## Data on change in volume per atom, substitution energy and distance to the site's neighbours for bismuth-doped crystals

For 15 bismuth-doped crystals, the table reports change in volume per atom, substitution energy and distance to the site's neighbours. All entries come from r2SCAN calculations run in VASP.

```
crystal	crystal structure	defect	change in volume (%)	substitution energy (eV)	mean distance to neighbours (Å)
SiGeO4	Cmmm	Bi-doped, cell of 24 atoms	8.18	5.819	2.1180
TiZn2O4	P4_322	Bi-doped, cell of 28 atoms	4.31	8.001	2.2075
ZrWN2	P-6m2	Bi-doped, cell of 32 atoms	2.53	8.169	2.2555
SiGe2Sn3N8	Imm2	Bi-doped, cell of 28 atoms	4.59	3.431	2.2920
Zn4GeSnO8	F-43m	Bi-doped, cell of 28 atoms	7.84	3.315	2.3222
Be4Te3Se	P-43m	Bi-doped, cell of 32 atoms	0.32	2.588	2.4856
Si7Ge	P3m1	Bi-doped, cell of 32 atoms	2.00	1.865	2.6197
Si9Ge	R3m	Bi-doped, cell of 40 atoms	1.48	1.867	2.6199
Si2Sn	I-4m2	Bi-doped, cell of 30 atoms	0.74	1.278	2.6856
Mg2Si2AsP3	C2	Bi-doped, cell of 64 atoms	0.99	1.540	2.6912
ZnHgSe2	P3m1	Bi-doped, cell of 32 atoms	1.23	1.863	2.7530
Mg8SiGe3	Pm-3m	Bi-doped, cell of 24 atoms	3.05	0.751	2.9413
CaSe	rock salt	Bi-doped, cell of 32 atoms	0.90	5.728	3.0304
YZrHCl	R3m	Bi-doped, cell of 28 atoms	-0.81	-1.074	3.0460
Sb4Te5Se	P-1	Bi-doped, cell of 30 atoms	0.61	-0.353	3.0929
```

Values of distance to the site's neighbours range from 2.1180 Å for Bi-doped SiGeO4 up to 3.0929 Å for Bi-doped Sb4Te5Se. In general, a larger distance to the site's neighbours goes with a lower substitution energy in this table.

Consider Bi-doped CaSe and Bi-doped Si7Ge. Although the distance to the site's neighbours of Bi-doped CaSe is larger (3.0304 Å against 2.6197 Å), its substitution energy is higher: 5.728 eV against 1.865 eV. Averaged over the 3 crystals that contain oxygen, the distance to the site's neighbours is 2.2159 Å. For the rest, it is 2.7094 Å.

All defects are neutral. Their energies refer to atoms exchanged with the pure elements.